**A table of surface energy and mean nearest-neighbour distance for films that contain nickel**

For 9 films that contain nickel we calculated the surface energy and mean nearest-neighbour distance with MACE-MPA-0, using MACE, and the results are collected in the table below.

| crystal | crystal structure | film | surface energy (J/m²) | mean nearest-neighbour distance (Å) |
|---|---|---|---|---|
| Al3Ni2Cu(010) | Cmmm | 12.3 Å | 1.464 | 2.4804 |
| Ga2Ni3Sb2(001) | C2/m | 10.3 Å | 0.649 | 2.4449 |
| Ni2SiGe(010) | Pmc2_1 | 11.5 Å | 1.861 | 2.3041 |
| HfNiSiGe(100) | Pmn2_1 | 5.8 Å | 1.364 | 2.4501 |
| In2NiCu2Au(11-20) | P3m1 | 8.8 Å | 0.711 | 2.6261 |
| AlNiCu2(11-20) | R-3m | 3.9 Å | 1.415 | 2.4683 |
| LaZnNiSi(100) | Cmmm | 6.2 Å | 1.151 | 2.5653 |
| NiSi(100) | Pnma | 10.1 Å | 2.036 | 2.2900 |
| Al2CoNi(100) | P2_1 | 4.6 Å | 1.878 | 2.3797 |

The mean nearest-neighbour distance is largest for In2NiCu2Au(11-20) (2.6261 Å) and smallest for NiSi(100) (2.2900 Å). As a rule, though not in every case, the crystals with a higher surface energy are those with a smaller mean nearest-neighbour distance. Al3Ni2Cu(010) and Ga2Ni3Sb2(001) run against this tendency. Although the surface energy of Al3Ni2Cu(010) is higher, 1.464 J/m² as against 0.649 J/m², its mean nearest-neighbour distance (2.4804 Å) is larger than that of Ga2Ni3Sb2(001) (2.4449 Å).